# Data for point defects in crystals that contain vanadium: maximum gap near the Fermi level and change in volume per atom

Below are 6 point defects in crystals that contain vanadium with their maximum gap near the Fermi level and change in volume per atom. All values are calculated, with r2SCAN in VASP.

| crystal | crystal structure | defect | max. gap near the Fermi level (eV) | change in volume (%) |
|---|---|---|---|---|
| YVO4 | I4_1/amd | Ta-doped, cell of 36 atoms | 3.423 | 1.702 |
| VAg3Te4 | P-43m | As-doped, cell of 32 atoms | 0.508 | -1.190 |
| LaVO4 | I4_1/amd | W-doped, cell of 36 atoms | 3.462 | 1.380 |
| NbVMoO8 | Cm | 6.25% F | 1.606 | 0.425 |
| VAg3O4 | C2/c | Mg-doped, cell of 32 atoms | 0.907 | -0.476 |
| BiVO4 | I4_1/amd | Nb-doped, cell of 36 atoms | 2.573 | 1.583 |

The maximum gap near the Fermi level tends to grow with the change in volume per atom, with some exceptions. I note Ta-doped YVO4 and W-doped LaVO4 as one departure from the rule. The change in volume per atom of Ta-doped YVO4 (1.702 %) is larger than that of W-doped LaVO4 (1.380 %), and still its maximum gap near the Fermi level, 3.423 eV, is smaller than 3.462 eV. The change in volume per atom ranges from -1.190 % for As-doped VAg3Te4 to 1.702 % for Ta-doped YVO4.